## Crystals that contain silicon: band gaps

Calculations with PBE, run in GPAW 26.7.0 with local orbitals, provide the band gaps of the 13 crystals that contain silicon in the table below. Before these calculations, the crystal structures were relaxed with PBEsol. We take the mean atomic mass from the chemical formula. No calculation is needed for it. Compared with measurements, band gaps from PBE usually come out smaller.

```
crystal           band gap (eV)  mean atomic mass (u)
TaSiC2 (P6_3mc)             0.0                    58
CoSi (P6_3/mmc)             0.0                    44
TaSiC2 (P3m1)               0.0                    58
VSiC2 (P6_3mc)              0.0                    26
NbSiC2 (P6_3mc)             0.0                    36
CoSi (rock salt)            0.0                    44
SiPbC2 (P3m1)               0.3                    65
Si9Ge (Imm2)                0.6                    33
SnSiO4 (Cmmm)               1.9                    35
Si2SnO6 (C2/c)              3.1                    30
TiSiO4 (P2)                 3.9                    23
SiO2 (P3_121)               5.9                    20
SiO2 (P4_12_12)             6.0                    20
```

In most cases, a crystal with a larger band gap shows a lower mean atomic mass. SiPbC2 runs against this tendency: its band gap is larger than that of CoSi (P6_3/mmc) (0.3 eV against 0.0 eV), yet its mean atomic mass is higher (65 u against 44 u). On average, the band gap is 4.2 eV for the 5 crystals that contain oxygen and 0.1 eV for the rest.